For 7 films that contain cobalt we calculated the work function and net spin moment per atom with PW91 in GPAW. The values are set out in the following table. Relaxed structures from PBEsol served as the starting point for these calculations.

| crystal | crystal structure | film | work function (eV) | net moment per atom (μB) |
|---|---|---|---|---|
| Co2CuAg(010) | Cm | 7.7 Å | 4.3 | 0.8 |
| Al2CoCu(110) | P4/mmm | 6.0 Å | 4.7 | 0.1 |
| CoCu(11-20) | WC type | 7.4 Å | 4.5 | 0.8 |
| FeCoB(110) | Fmmm | 7.1 Å | 4.5 | 1.0 |
| FeCoB2(010) | Pmc2_1 | 3.9 Å | 4.5 | 0.8 |
| CoIrRu(0001) | – | 13 Å, Co at the surface | 4.9 | 0.6 |
| FeCo(010) | Cmmm | 10.0 Å | 4.2 | 2.2 |

The work function ranges from 4.2 eV for FeCo(010) to 4.9 eV for CoIrRu(0001). On the whole, crystals with a larger net spin moment per atom have a smaller work function. Compare FeCoB(110) with Co2CuAg(010): net spin moment per atom 1.0 μB against 0.8 μB, work function 4.5 eV against 4.3 eV. Here the larger net spin moment per atom comes with a larger work function, contrary to the tendency. Splitting the table, the 3 crystals that contain iron give a mean work function of 4.4 eV and the others 4.6 eV.